### Change in volume per atom and distance to the site's neighbours of point defects in crystals that contain silicon

Here we collect 10 point defects in crystals that contain silicon. For each, the change in volume per atom and distance to the site's neighbours were calculated with PBE, using GPAW.

| crystal | crystal structure | defect | change in volume (%) | mean distance to neighbours (Å) |
|---|---|---|---|---|
| HfPdSi | Pnma | 25% Ta | −1.869 | 3.022 |
| SiSn | Imm2 | 6.67% Bi, −1.2% biaxial strain in the (001) plane | 0.896 | 2.823 |
| MoSiGe | Cmcm | 12.5% W | 0.091 | 2.681 |
| NiPtSi2 | Pmc2_1 | 25% Cu | 1.384 | 2.610 |
| Si6SnC | P-42m | 16.7% In | 7.173 | 2.586 |
| Cr3Si | Pm-3n | 12.5% Ga | 0.668 | 2.558 |
| NbReSi | P-62m | 16.7% Ge | 1.470 | 2.520 |
| Si7Sn | R3 | 25% Al | −0.987 | 2.497 |
| Si3Ge2 | C2/m | 8.33% B | −4.594 | 2.094 |
| Si3Ge3N8 | C2 | 12.5% O | 3.324 | 1.930 |

For this set of crystals, the distance to the site's neighbours and the change in volume per atom vary without any clear link between them. NiPtSi2 with 25% Cu and Si6SnC with 16.7% In have nearly the same distance to the site's neighbours (2.610 Å and 2.586 Å), yet their values of change in volume per atom differ clearly: 1.384 % against 7.173 %. The 3 crystals that contain germanium have a mean distance to the site's neighbours of 2.235 Å, while the others have a mean of 2.659 Å. HfPdSi with 25% Ta has the largest distance to the site's neighbours of the table, 3.022 Å. At the other end is Si3Ge3N8 with 12.5% O, with 1.930 Å.